### Defect formation energy, density of states near the Fermi level, outward shift of the neighbours and maximum shift of a host atom of point defects in crystals that contain titanium

I calculated the defect formation energy, density of states near the Fermi level, outward shift of the neighbours and maximum shift of a host atom of 8 point defects in crystals that contain titanium with PBE in the unnamed plane-wave code, and the table below lists the results.

```
crystal    crystal structure                                                                        defect  defect formation energy (eV)  DOS within 0.4 eV of the Fermi level (states/eV per atom)  mean outward shift of neighbours (Å)  max. shift of a host atom (Å)
TiNbGe4                 Amm2                                                  Nb vacancy, cell of 29 atoms                          0.67                                                       0.40                                -0.092                          0.161
Ti2SiGe                 C2/m  Ti-on-Ge antisite, +2.4% biaxial strain in the (001) plane, cell of 36 atoms                         -0.24                                                       0.72                                -0.041                          0.422
TiPt                    Pmma                                           Pt-on-Ti antisite, cell of 32 atoms                          2.09                                                       0.97                                -0.017                          0.132
TiAl2Co3                Pmma                                    Al vacancy (site 1 of 2), cell of 23 atoms                          3.21                                                       0.50                                -0.005                          0.087
ZrHfTi2W8               P3m1              W-on-Ti antisite (next to 3 Ti, 12 W and 1 Zr), cell of 36 atoms                          1.04                                                       0.59                                -0.005                          0.011
Ba2TiTaO6             P4/mmm                           O vacancy (next to 1 Ta and 1 Ti), cell of 29 atoms                          6.26                                                       0.31                                 0.038                          0.044
TiReSi                 P-62m                             Re-on-Si antisite (6-fold site), cell of 27 atoms                          3.66                                                       0.39                                 0.082                          0.103
TiZn3AgP4              P-43m                                            Ti-on-P antisite, cell of 36 atoms                         -2.46                                                       0.20                                 0.404                          2.234
```

On the whole the defect formation energy falls as the maximum shift of a host atom rises, with some exceptions. Compare the Re-on-Si antisite in TiReSi and the W-on-Ti antisite in ZrHfTi2W8. The maximum shift of a host atom of the Re-on-Si antisite in TiReSi is larger (0.103 Å against 0.011 Å), and still its defect formation energy is higher (3.66 eV against 1.04 eV). The defect formation energy runs from -2.46 eV for the Ti-on-P antisite in TiZn3AgP4 up to 6.26 eV for the O vacancy in Ba2TiTaO6. The defects here are neutral. Their energies refer to exchanging atoms with the pure elements.